Substitution energy and density of states near the Fermi level across iron-doped crystals

I ran 17 iron-doped crystals through SIESTA at the PBE level. The table gives their substitution energy and density of states near the Fermi level.

| crystal | crystal structure | defect | substitution energy (eV) | DOS within 0.4 eV of the Fermi level (states/eV per atom) |
|---|---|---|---|---|
| Al3PN2 | P3m1 | Fe-doped, cell of 36 atoms | 2.2 | 0.13 |
| ZnPtSn2 | P-3m1 | Fe-doped, cell of 36 atoms | 1.9 | 0.46 |
| AlRh | CsCl type | Fe-doped, cell of 32 atoms | 1.3 | 0.26 |
| VO | I4/mmm | Fe-doped, cell of 32 atoms | 1.1 | 0.52 |
| AlNi | R-3m | Fe-doped, +1.6% biaxial strain in the (0001) plane, cell of 32 atoms | 0.7 | 0.53 |
| CuAu2 | P-3m1 | Fe-doped, cell of 27 atoms | 0.7 | 0.36 |
| Co4RuSi10 | Immm | Fe-doped, cell of 30 atoms | 0.6 | 0.43 |
| Al8CoCuRu2 | P4/mmm | Fe-doped, cell of 48 atoms | 0.6 | 0.41 |
| CoPtSi4 | R-3m | Fe-doped, cell of 24 atoms | 0.4 | 0.26 |
| CoPtSi2 | Pmc2_1 | Fe-doped, cell of 32 atoms | 0.4 | 0.30 |
| W2B | I4/mcm | Fe-doped, −2% biaxial strain in the (001) plane, cell of 24 atoms | 0.2 | 0.53 |
| AlCu | R-3m | Fe-doped, cell of 32 atoms | 0.2 | 0.37 |
| Pd3Ru3Re2 | C2/m | Fe-doped, cell of 32 atoms | 0.0 | 1.09 |
| Ni5Pt3Si8 | Pm | Fe-doped, cell of 32 atoms | 0.0 | 0.30 |
| CoPdO2 | R-3m | Fe-doped, cell of 28 atoms | -0.2 | 0.48 |
| NiPd2RuGe2 | P-4m2 | Fe-doped, cell of 24 atoms | -0.2 | 0.67 |
| CoNi3Si8 | P4/mmm | Fe-doped, cell of 48 atoms | -0.6 | 0.20 |

Sorting by density of states near the Fermi level doesn't put the substitution energies in any clear order. Of all these crystals, Fe-doped Al3PN2 has the highest substitution energy and Fe-doped CoNi3Si8 the lowest. The values are 2.2 eV and -0.6 eV. The mean substitution energy is -0.1 eV for the 3 crystals that contain palladium. For all others it is 0.7 eV. All defects here are neutral, and the energies refer to exchange of atoms with the pure elements.